The table lists densities for 6 crystals that contain antimony, calculated at the RPBE level with the unnamed code. Mean atomic masses are taken from the formulas, not from the calculations.

```
crystal    structure  mean atomic mass (u)  density (g/cm³)
GaSb     zinc blende                    96            5.124
GaSb           I-4m2                    96            6.385
YSb        rock salt                   105            5.696
TaSbSe        P4/mmm                   127            8.374
SnSb       rock salt                   120            6.546
GaSb3          Fm-3m                   109            6.840
```

- The mean atomic mass tends to follow the density: a higher density usually comes with a higher mean atomic mass.
- Compare GaSb (I-4m2) with YSb: the density is 6.385 g/cm³ against 5.696 g/cm³, while the mean atomic mass is 96 u against 105 u, so the mean atomic mass of GaSb (I-4m2) is lower despite its higher density.
- YSb is less dense than GaSb (I-4m2) although its atoms are heavier. They take up more room, with a volume per atom of 30.7 Å³ against 24.9 Å³, and since density is mean atomic mass divided by volume per atom, this accounts for the difference.